# Fermi velocity, mean nearest-neighbour distance and Poisson's ratio of crystals of two elements

For 10 crystals of two elements I give here the Fermi velocity, mean nearest-neighbour distance and Poisson's ratio. The values come from my own calculations with WC, run in Quantum ESPRESSO 7.5.

\begin{tabular}{lrrrr}
\hline
crystal & structure & mean Fermi velocity (×10⁵ m/s) & mean nearest-neighbour distance (Å) & Poisson's ratio \\
\hline
CoSi2 & fluorite & 7.537 & 2.304 & 0.334 \\
Al2Co & antifluorite & 5.677 & 2.428 & 0.315 \\
IrSi2 & fluorite & 8.200 & 2.464 & 0.440 \\
TiZn3 & Cu3Au type & 3.673 & 2.724 & 0.312 \\
TiPd3 & Cu3Au type & 2.508 & 2.742 & 0.292 \\
TiPt3 & Cu3Au type & 2.664 & 2.762 & 0.301 \\
ZnIn2 & fluorite & 13.399 & 2.819 & 0.377 \\
ZrZn3 & Cu3Au type & 4.332 & 2.829 & 0.298 \\
MgSc & CsCl type & 3.185 & 3.094 & 0.259 \\
LaMg & CsCl type & 3.668 & 3.389 & 0.260 \\
\hline
\end{tabular}

On the whole, the Fermi velocity is higher where the Poisson's ratio is higher. The Fermi velocity of TiPd3 is lower than that of MgSc (2.508 ×10⁵ m/s against 3.185 ×10⁵ m/s), even though TiPd3 has the higher Poisson's ratio (0.292 against 0.259). TiPt3 and LaMg depart from the tendency as well. Although TiPt3 has the higher Poisson's ratio of the two (0.301 versus 0.260), its Fermi velocity (2.664 ×10⁵ m/s) is lower than that of LaMg (3.668 ×10⁵ m/s). Averaged over the 3 crystals that have the fluorite structure, the Poisson's ratio comes to 0.384, against 0.291 for the rest. No crystal here exceeds the Poisson's ratio of IrSi2, which is 0.440, and none falls below that of MgSc, which is 0.259.